The substitution energy and change in volume per atom reported here for 13 point defects in crystals that contain sulfur are calculated values. They were obtained with UPET, using PET-OMat-S.

| crystal | crystal structure | defect | substitution energy (eV) | change in volume (%) |
|---|---|---|---|---|
| ScS | rock salt | Bi-doped, cell of 54 atoms | 4.80 | 3.0 |
| ZnS | R3m | Ge-doped, cell of 40 atoms | 3.86 | 1.1 |
| Mg6SeS5 | P3m1 | As-doped, cell of 48 atoms | 2.71 | 0.2 |
| MgCdSeS | R3m | As-doped, cell of 28 atoms | 2.15 | 1.6 |
| CsFeS2 | Immm | N-doped, cell of 32 atoms | 1.00 | -3.5 |
| ZnCu2GeS4 | Pmn2_1 | P-doped, cell of 32 atoms | 0.98 | 0.3 |
| MgPbSeS | R3m | Ga-doped, cell of 28 atoms | 0.73 | -1.3 |
| MnS | R-3m | Fe-doped, cell of 28 atoms | 0.72 | -0.3 |
| Hf2CS | R-3m | P-doped, cell of 28 atoms | 0.62 | 0.0 |
| RbLaS2 | R-3m | Lu-doped, cell of 28 atoms | 0.42 | -2.2 |
| S | P3_121 | Bi-doped, cell of 27 atoms | 0.37 | 1.8 |
| Zn3SeS2 | P3m1 | Cl-doped, cell of 48 atoms | 0.02 | 0.4 |
| Cd4Se3S | P-43m | Br-doped, cell of 32 atoms | -0.06 | 2.2 |

For the crystals in the table, the substitution energy gives no clear indication of the change in volume per atom. With 3.0 %, Bi-doped ScS has the largest change in volume per atom of all crystals in the table, whereas the change in volume per atom of N-doped CsFeS2 is smallest, at -3.5 %.